Below are calculated density of states near the Fermi level and surface energy for 11 films with (10-11) faces. The values come from PBEsol calculations run in the unnamed plane-wave code.

```
crystal,crystal structure,film,DOS within 0.2 eV of the Fermi level (states/eV per atom),surface energy (J/m²)
HfB2(10-11),P6/mmm,19.2 Å,0.16,3.283
Ag(10-11),P6_3/mmc,11.4 Å,0.30,1.101
Sn4As3(10-11),R-3m,7.0 Å,0.30,0.575
ZrB2(10-11),P6/mmm,6.5 Å,0.33,3.154
InAuSn(10-11),R-3m,8.0 Å,0.34,0.673
AgSnBi(10-11),R-3m,11.5 Å,0.41,0.488
ZrO(10-11),P-62m,5.2 Å,0.59,1.723
Ta2N(10-11),P-31m,6.7 Å,0.72,3.157
IrRu(10-11),P-3m1,9.1 Å,1.25,3.724
Ti(10-11),P6/mmm,15.9 Å,1.28,2.211
Ta6V7(10-11),R-3m,4.3 Å,1.55,2.997
```

Surface energy and density of states near the Fermi level show no consistent trend with respect to each other here. Crystals that contain tin, 3 in total, average 0.35 states/eV per atom in density of states near the Fermi level. The remaining crystals average 0.77 states/eV per atom.